**Crystals that contain palladium: mean nearest-neighbour distance and density**

Listed below are 11 crystals that contain palladium with their mean nearest-neighbour distance and density. These are calculated values, obtained with SevenNet-0 in SevenNet. The column for mean atomic mass requires no calculation, since it follows from the formula.

```json
[
  {"crystal": "NiPdPb (P4/nmm)", "mean nearest-neighbour distance (Å)": 2.7079, "density (g/cm³)": 11.7, "mean atomic mass (u)": 124},
  {"crystal": "CoPd3 (P6_3/mmc)", "mean nearest-neighbour distance (Å)": 2.6979, "density (g/cm³)": 10.8, "mean atomic mass (u)": 95},
  {"crystal": "PdF4 (I4_1md)", "mean nearest-neighbour distance (Å)": 1.9211, "density (g/cm³)": 4.6, "mean atomic mass (u)": 36},
  {"crystal": "Ag2PdSn (Pm)", "mean nearest-neighbour distance (Å)": 2.8385, "density (g/cm³)": 9.9, "mean atomic mass (u)": 110},
  {"crystal": "CoPdRu2Si8 (R-3m)", "mean nearest-neighbour distance (Å)": 2.3556, "density (g/cm³)": 5.6, "mean atomic mass (u)": 49},
  {"crystal": "PdIrRu2Si2 (P-6m2)", "mean nearest-neighbour distance (Å)": 2.4799, "density (g/cm³)": 11.2, "mean atomic mass (u)": 93},
  {"crystal": "In4Ni5Cu2Ag2Pd3 (Cm)", "mean nearest-neighbour distance (Å)": 2.6411, "density (g/cm³)": 9.7, "mean atomic mass (u)": 88},
  {"crystal": "Co4PdPt2Ir (P2/m)", "mean nearest-neighbour distance (Å)": 2.6155, "density (g/cm³)": 14.3, "mean atomic mass (u)": 116},
  {"crystal": "CoPd (WC type)", "mean nearest-neighbour distance (Å)": 2.6501, "density (g/cm³)": 10.2, "mean atomic mass (u)": 83},
  {"crystal": "NdPd2Si2 (I4/mmm)", "mean nearest-neighbour distance (Å)": 2.5924, "density (g/cm³)": 7.6, "mean atomic mass (u)": 83},
  {"crystal": "AgAuPd2Sn2 (P-3m1)", "mean nearest-neighbour distance (Å)": 2.7876, "density (g/cm³)": 11.2, "mean atomic mass (u)": 126}
]
```

Crystals with a higher density tend, on the whole, to have a higher mean atomic mass as well. For PdIrRu2Si2 and Ag2PdSn the tendency is reversed. The density is 11.2 g/cm³ for PdIrRu2Si2 and 9.9 g/cm³ for Ag2PdSn, while the mean atomic mass is 93 u and 110 u, so that the mean atomic mass of PdIrRu2Si2 is lower despite its higher density. Density is the mean atomic mass over the volume per atom. For Ag2PdSn the mean atomic mass is the larger, but so is the volume per atom, 18.4 Å³ against 13.7 Å³ for PdIrRu2Si2, and the volume wins. That is why Ag2PdSn is the less dense crystal.